Calculated distance to the site's neighbours and change in volume per atom for point defects in crystals that contain silicon

For 9 point defects in crystals that contain silicon, distance to the site's neighbours and change in volume per atom were calculated with PET-OMAD-S in UPET. The table sums up what came out.

```
crystal,crystal structure,defect,mean distance to neighbours (Å),change in volume (%)
BeSiCO,Pmm2,"N-doped, cell of 32 atoms",1.76,-0.179
WMoSi2C4,P3m1,"Al-doped, cell of 32 atoms",2.00,0.913
Si4GeSn2C5,Cm,"Sb-doped, cell of 36 atoms",2.13,2.535
Si2Ge,Cm,3.12% P,2.36,-0.305
TiTa2Si2,P4/mbm,"Al-doped, cell of 30 atoms",2.63,0.686
W3MoSi7Ge,Pm,7.14% Al,2.65,0.655
TiWSi4,F222,"Zr-doped, cell of 36 atoms",2.84,1.366
Ti5TaSi2C4,P3m1,25% Ga,2.93,0.869
SrSi2,P4_132,6.25% Ba,3.31,0.559
```

The change in volume per atom is largest for Sb-doped Si4GeSn2C5, at 2.535 %, and smallest for Si2Ge with 3.12% P, at -0.305 %. There is no obvious pattern connecting distance to the site's neighbours with change in volume per atom in the table.